Overview of volume per atom and density of states near the Fermi level for crystals that contain palladium

You'll find 13 crystals that contain palladium listed below together with their volume per atom and density of states near the Fermi level, each calculated with PBE using VASP. Volumes from PBE are typically a bit larger than the measured values, and the densities correspondingly slightly lower.

| crystal | structure | volume per atom (Å³) | DOS within 0.2 eV of the Fermi level (states/eV per atom) |
|---|---|---|---|
| Fe4Pd | R-3m | 12.69 | 0.9 |
| Ni4CuPdSn2 | R-3m | 13.84 | 0.6 |
| Co2PdSi6 | I4/mmm | 13.85 | 0.3 |
| ZnPd | CsCl type | 14.47 | 0.4 |
| PdPtSi | P6_3/mmc | 14.63 | 0.5 |
| PdIrSi2 | Pmc2_1 | 14.79 | 0.2 |
| NiPd2Si6 | Immm | 15.36 | 0.3 |
| NbPd3 | I4/mmm | 15.58 | 0.5 |
| InPd4Ge | P-6m2 | 16.24 | 0.5 |
| LiMg2Pd | Heusler | 17.06 | 0.4 |
| MnPdSb | half-Heusler | 20.03 | 0.3 |
| LaGa2Pd | Cmmm | 21.75 | 0.6 |
| In2Au6PdBi | P3m1 | 21.98 | 0.4 |

- Comparing density of states near the Fermi level with volume per atom across these crystals, I find no recognisable pattern.
- The volume per atom is largest for In2Au6PdBi, at 21.98 Å³, and smallest for Fe4Pd, at 12.69 Å³.
- Compare Ni4CuPdSn2 and Co2PdSi6: nearly equal in volume per atom (13.84 Å³, 13.85 Å³), yet clearly apart in density of states near the Fermi level (0.6 states/eV per atom, 0.3 states/eV per atom).